The table below lists the degree of spin polarisation near the Fermi level and density of states near the Fermi level of 20 crystals that contain iron, all calculated with WC in FLEUR. Before these calculations, all structures were relaxed with PBE.

| crystal | structure | degree of spin polarisation (%) | DOS within 0.2 eV of the Fermi level (states/eV per atom) |
|---|---|---|---|
| Cr3Fe3Sn2 | P-6m2 | 19.7 | 0.716 |
| FeBiTe3 | cubic perovskite | 29.6 | 1.044 |
| MnFe4Ni2 | R-3m | 18.1 | 1.631 |
| MnFe2Pd3 | P4/mmm | 59.9 | 0.729 |
| Zr2FeB2 | P4/mbm | 0.5 | 0.376 |
| Fe3Ni2Pt | C2/m | 45.2 | 0.620 |
| FePb | P2_13 | 56.1 | 1.137 |
| FeMoB2 | I4_1md | 25.9 | 0.470 |
| ZnFe6Si | P2/m | 1.2 | 0.645 |
| Cr3Ga2Fe3C2 | P-4m2 | 16.1 | 0.850 |
| Ga2Fe3Mo3C2 | P-4m2 | 25.2 | 0.841 |
| Fe2CoPt | P2/m | 62.8 | 1.026 |
| TaFeNiPt | P4mm | 46.4 | 0.956 |
| Fe2CoNi | P2/m | 65.0 | 0.971 |
| FeNi | C2/m | 60.6 | 0.876 |
| Fe3Ge | Cu3Au type | 59.1 | 0.753 |
| ZnFe6Ge | P2/m | 7.1 | 0.683 |
| Fe3Co2Pd5 | C2/m | 67.6 | 0.909 |
| FeRu | CsCl type | 14.2 | 1.384 |
| Fe2Pd3Pt2 | I4/mmm | 18.8 | 1.353 |

No clear relation between density of states near the Fermi level and degree of spin polarisation near the Fermi level appears in this table. Cr3Fe3Sn2 and MnFe2Pd3 have nearly the same density of states near the Fermi level, 0.716 states/eV per atom and 0.729 states/eV per atom, but clearly different degree of spin polarisation near the Fermi level, 19.7 % and 59.9 %. Fe3Co2Pd5 has the highest degree of spin polarisation near the Fermi level in the table, 67.6 %, and Zr2FeB2 the lowest degree of spin polarisation near the Fermi level, 0.5 %.

Whether all of these crystals can actually be made is not shown by calculations of this kind, and some of them exist only on paper.